### Crystals of space group I4/mmm that contain arsenic: calculated lattice parameter c, density of states near the Fermi level and volume per atom

For 8 crystals of space group I4/mmm that contain arsenic, the lattice parameter c, density of states near the Fermi level and volume per atom were computed with rSCAN. The program used was VASP. The table summarises the results. Unlike the other columns, the mean atomic mass does not come from the calculations but from the formula of each crystal.

| crystal | c (Å) | DOS within 0.2 eV of the Fermi level (states/eV per atom) | volume per atom (Å³) | mean atomic mass (u) |
|---|---|---|---|---|
| BaZn2As2 | 13.630 | 0.015 | 23.02 | 84 |
| LaPd2As2 | 10.453 | 0.301 | 19.53 | 100 |
| BaRu2As2 | 12.389 | 0.344 | 21.49 | 98 |
| CaPd2As2 | 10.236 | 0.363 | 18.92 | 81 |
| SrPd2As2 | 10.311 | 0.378 | 19.89 | 90 |
| BaPd2As2 | 10.588 | 0.437 | 21.35 | 100 |
| BaRh2As2 | 13.037 | 0.664 | 21.40 | 99 |
| BaNi2As2 | 11.947 | 0.705 | 20.03 | 81 |

The lattice parameter c ranges from 10.236 Å for CaPd2As2 to 13.630 Å for BaZn2As2. There is a general tendency for the lattice parameter c to be larger where the volume per atom is larger. The tendency does not hold for every pair. Compare BaRu2As2 and BaRh2As2: BaRu2As2 has the larger volume per atom (21.49 Å³ against 21.40 Å³), while its lattice parameter c is smaller (12.389 Å against 13.037 Å).